Computed values for crystals of two elements: band gaps

Calculated band gaps are given for 13 crystals of two elements. The calculations were done with rSCAN in GPAW 26.7.0. The crystal structures were relaxed beforehand with r2SCAN+D3(BJ). This is a different method. The mean atomic mass is fixed by the formula. It is not obtained from the calculations.

```
crystal	structure	mean atomic mass (u)	band gap (eV)
TaS2	P6_3/mmc	81.69	0.00
TiS2	Pa-3	37.33	0.00
HgI	CsCl type	163.75	0.00
NbS2	P6_3/mmc	52.34	0.00
TiSe2	CdI2 type	68.60	0.00
Bi2Se3	R-3m	130.97	0.59
TeI2	rutile	127.13	0.88
MoS2	R3m	53.36	0.97
CdSe	zinc blende	95.69	1.01
CdSe	wurtzite	95.69	1.08
SI2	rutile	95.29	1.14
SnS2	CdI2 type	60.94	1.74
SiS2	Ibam	30.74	3.09
```

No clear tendency links the mean atomic mass to the band gap in these data.